**Table of mean nearest-neighbour distance, Fermi velocity and density of states near the Fermi level for crystals of three elements**

Here you find 16 crystals of three elements. For each of them, the mean nearest-neighbour distance, Fermi velocity and density of states near the Fermi level were calculated with PW91 in Quantum ESPRESSO, and the table shows the results.

```
crystal     structure  mean nearest-neighbour distance (Å)  mean Fermi velocity (×10⁵ m/s)  DOS within 0.2 eV of the Fermi level (states/eV per atom)
HfRuN            P3m1                                 2.16                             3.5                                                      0.709
HfWN             P3m1                                 2.17                             6.2                                                      0.315
HfNbN            P3m1                                 2.22                             3.5                                                      0.237
ZrMoC2          P-6m2                                 2.22                             4.2                                                      0.190
Sb2AsN          P-4m2                                 2.44                             4.5                                                      0.262
Li2GaAu         F-43m                                 2.70                            10.1                                                      0.304
TiWGe             R3m                                 2.77                             2.9                                                      1.065
TaW2Mo         P4/mmm                                 2.78                             7.7                                                      0.388
TiTaW2         P4/mmm                                 2.78                             4.7                                                      1.246
LiMgSn   half-Heusler                                 2.79                             8.2                                                      0.450
LiAg2Ge       Heusler                                 2.79                             9.9                                                      0.253
TaNbW2         P4/mmm                                 2.80                             6.7                                                      0.683
MgAuSn   half-Heusler                                 2.82                             9.7                                                      0.353
ZnAg2Ge       Heusler                                 2.84                            10.1                                                      0.322
Li2TlAu         F-43m                                 2.89                             9.9                                                      0.318
CdAg2Ge       Heusler                                 2.92                             9.6                                                      0.341
```

In most cases, the crystals whose mean nearest-neighbour distance is larger are also those whose Fermi velocity is higher. Not every pair fits. Take TaNbW2 (mean nearest-neighbour distance 2.80 Å, Fermi velocity 6.7 ×10⁵ m/s) and Li2GaAu (mean nearest-neighbour distance 2.70 Å, Fermi velocity 10.1 ×10⁵ m/s): TaNbW2 has the larger mean nearest-neighbour distance, yet its Fermi velocity is lower.